A table of Poisson's ratio, volume per atom and transverse speed of sound for crystals of space group C2/m

For this table we took 11 crystals of space group C2/m and ran PET-OMat-S calculations in UPET 0.3.1 to get their Poisson's ratio, volume per atom and transverse speed of sound.

| crystal | Poisson's ratio | volume per atom (Å³) | transverse speed of sound (km/s) |
|---|---|---|---|
| Ge5TeSe4 | 0.230 | 23.664 | 2.36 |
| Sr2MnTeO6 | 0.324 | 13.528 | 2.91 |
| SiGePb | 0.309 | 27.904 | 1.87 |
| FeWB8 | 0.211 | 7.986 | 5.29 |
| Sc4Al3N7 | 0.207 | 10.300 | 6.03 |
| YScN2 | 0.199 | 13.178 | 4.98 |
| Pb7TeSe6 | 0.281 | 30.760 | 1.67 |
| Ta2O5 | 0.356 | 18.635 | 2.12 |
| Sn2Pb3Se2S3 | 0.282 | 27.404 | 1.90 |
| Hf6CN5 | 0.254 | 11.818 | 3.31 |
| Ta2NbC3 | 0.261 | 11.303 | 3.80 |

When we lined up transverse speed of sound against Poisson's ratio, the crystals with a higher transverse speed of sound mostly had a lower Poisson's ratio, though not in every case. Take Sr2MnTeO6 and Pb7TeSe6. Sr2MnTeO6 had a higher transverse speed of sound (2.91 km/s vs. 1.67 km/s) but a higher Poisson's ratio (0.324 vs. 0.281), which went against the trend. Looking down the Poisson's ratio column, Ta2O5 came out on top with 0.356, while YScN2 was at the other end with 0.199.